For 7 crystals that contain antimony, the formation energy, mean nearest-neighbour distance and density listed here were calculated with SevenNet-l3i5+D3(BJ), using SevenNet. As for the mean atomic mass, it follows from the formula and involves no calculation.

| crystal | formation energy (eV/atom) | mean nearest-neighbour distance (Å) | mean atomic mass (u) | density (g/cm³) |
|---|---|---|---|---|
| RbSbF6 (R-3) | -2.667 | 2.0501 | 40.2 | 4.03 |
| Y4NbBi2SbO14 (C2/m) | -2.606 | 2.1240 | 55.1 | 6.54 |
| BiSb3S6 (R3m) | -0.383 | 2.7134 | 76.7 | 5.42 |
| BiSbSe3 (R3m) | -0.342 | 2.8675 | 113.5 | 6.98 |
| InBi2SbTe4S2 (Pm) | -0.332 | 2.8696 | 122.9 | 7.05 |
| BiSbTe2S (C2/m) | -0.222 | 2.8641 | 123.6 | 6.68 |
| Sb4Te4SeS (Pm) | -0.177 | 2.8319 | 110.8 | 6.22 |

Broadly, the mean atomic mass and the formation energy move in the same direction: the higher the one, the higher the other, with some exceptions. One exception is InBi2SbTe4S2: its mean atomic mass is higher than that of Sb4Te4SeS (122.9 u against 110.8 u), yet its formation energy, -0.332 eV/atom, is lower than that of Sb4Te4SeS, -0.177 eV/atom.